The table lists the minimum direct gap and ionisation energy of 9 films with (010) faces, calculated with revPBE in GPAW. The geometries used here were relaxed with PBEsol in a separate step.

| crystal | crystal structure | film | minimum direct gap (eV) | ionisation energy (eV) |
|---|---|---|---|---|
| Ge3Sn3Te3SeS2(010) | Cm | 18.6 Å | 0.57 | 4.33 |
| Sc2GaN3(010) | Immm | 8.9 Å | 1.00 | 3.91 |
| Si2GeN4(010) | P2_1/m | 5.9 Å | 1.73 | 6.05 |
| Al3SbAsP(010) | Cm | 4.1 Å | 2.03 | 5.32 |
| ZrHfO4(010) | Pmmn | 5.4 Å | 2.52 | 4.47 |
| Li2AgCl3(010) | Immm | 7.9 Å | 3.30 | 5.59 |
| YNbO4(010) | P2/c | 10.8 Å | 3.35 | 6.88 |
| HfO2(010) | Pca2_1 | 10.0 Å | 3.68 | 7.02 |
| SiO2(010) | Pna2_1 | 10.6 Å | 3.99 | 7.90 |

At the two ends of the minimum direct gap range are SiO2(010), with 3.99 eV, and Ge3Sn3Te3SeS2(010), with 0.57 eV. The ionisation energy mostly follows the minimum direct gap. A crystal whose minimum direct gap is larger usually also has a higher ionisation energy.

Compare ZrHfO4(010) and Si2GeN4(010): the minimum direct gap of ZrHfO4(010) is larger (2.52 eV against 1.73 eV), while its ionisation energy of 4.47 eV is lower than the 6.05 eV of Si2GeN4(010). Averaged over the 4 crystals that contain oxygen, the minimum direct gap is 3.39 eV. For the rest it is 1.73 eV.